Results for crystals that contain silicon: elastic constant C11 and bulk modulus

Each of the 13 crystals that contain silicon in the table was calculated with SevenNet-0+D3(BJ) in SevenNet 0.13.0, and the columns give the resulting elastic constant C11 and bulk modulus.

| crystal | C11 (GPa) | bulk modulus (GPa) |
|---|---|---|
| ZrSi5N8 (F-43m) | 385 | 307.5 |
| Si5SnN8 (F-43m) | 404 | 307.3 |
| TiSiO4 (I4_1md) | 509 | 270.5 |
| SiGe5N8 (F-43m) | 378 | 259.9 |
| Hf5SiN8 (F-43m) | 368 | 228.9 |
| ScTaSi2O8 (I-4m2) | 399 | 221.2 |
| HfSi6C7 (R3m) | 373 | 220.5 |
| Si6GeC7 (R3m) | 393 | 216.7 |
| ScTaSiGeO8 (I-4m2) | 368 | 215.0 |
| SiCO4 (F-43m) | 249 | 197.7 |
| LaTaSi2O8 (I-4m2) | 349 | 191.3 |
| Zn4SiSnO8 (F-43m) | 203 | 167.2 |
| Ru4SiGe3 (R3) | 215 | 152.4 |

The elastic constant C11 generally follows the bulk modulus: a higher bulk modulus mostly comes with a higher elastic constant C11. Hf5SiN8 has a higher bulk modulus than Si6GeC7 (228.9 GPa against 216.7 GPa), yet its elastic constant C11 is lower: 368 GPa against 393 GPa. The tendency also fails for ZrSi5N8 relative to TiSiO4: despite a higher bulk modulus (307.5 GPa against 270.5 GPa), ZrSi5N8 shows a lower elastic constant C11, namely 385 GPa against 509 GPa. Of all entries, TiSiO4 has the highest elastic constant C11, 509 GPa, and Zn4SiSnO8 the lowest, 203 GPa.

The results say nothing about whether all of these crystals can be made, and some of them exist only on paper.